### Electron affinity and ionisation energy across films that contain arsenic

We calculated the electron affinity and ionisation energy of 8 films that contain arsenic with PBE+D3(BJ), using PySCF 2.15.1, and collect the values below. Before these calculations, all structures were relaxed with a different method, PBEsol.

| crystal | crystal structure | film | electron affinity (eV) | ionisation energy (eV) |
|---|---|---|---|---|
| In2AsP(110) | – | 9 Å, P at the surface | 4.262 | 5.2 |
| In2AsN(110) | – | 9 Å, N at the surface | 4.668 | 4.8 |
| In3SbAsP(11-20) | P3m1 | 8.7 Å | 3.861 | 4.8 |
| InAs(110) | – | 9 Å, As at the surface | 4.000 | 4.9 |
| Al2AsP(010) | Pmc2_1 | 20.4 Å | 3.847 | 5.3 |
| Al2B3As5(11-20) | R3m | 3.6 Å | 3.825 | 5.3 |
| In2SbAs(110) | – | 9 Å, Sb at the surface | 3.739 | 4.4 |
| AsP(11-20) | R3m | 12.7 Å | 4.622 | 4.7 |

Averaged over the 5 crystals that contain indium, the ionisation energy is 4.8 eV. The remaining crystals average 5.1 eV. Sorting the crystals by ionisation energy gives no recognizable pattern in the electron affinity.